## Crystals that contain thorium: mean nearest-neighbour distance, formation energy and density

This entry lists 9 crystals that contain thorium together with their mean nearest-neighbour distance, formation energy and density, which I obtained from SevenNet-0 calculations in SevenNet.

| crystal | mean nearest-neighbour distance (Å) | formation energy (eV/atom) | density (g/cm³) |
|---|---|---|---|
| Th2Ag (I4/mcm) | 3.124 | −0.0766 | 11.197 |
| Th2SiGeTe2 (P4/nmm) | 3.083 | −0.9724 | 8.374 |
| Th3Au4 (R-3) | 3.027 | −0.6986 | 14.048 |
| Th3FePt2Pb3 (P-6) | 2.948 | −0.5348 | 13.561 |
| Th3Si2 (P4/mbm) | 2.862 | −0.6472 | 9.756 |
| ThRb2F6 (P-62m) | 2.467 | −3.5755 | 5.269 |
| ThWB4 (Cmmm) | 2.059 | −0.6094 | 11.100 |
| ThZrTiO6 (Cm) | 2.014 | −3.4319 | 6.083 |
| ThTi2O6 (C2/c) | 1.971 | −3.3670 | 6.299 |

As a rule, a higher formation energy goes with a higher density in this table. An exception I find is Th2Ag, whose formation energy (−0.0766 eV/atom) is higher than that of Th3Au4 (−0.6986 eV/atom) while its density (11.197 g/cm³) is lower than that of Th3Au4 (14.048 g/cm³). Th3Au4 has the highest density in the table, 14.048 g/cm³, and ThRb2F6 the lowest, 5.269 g/cm³.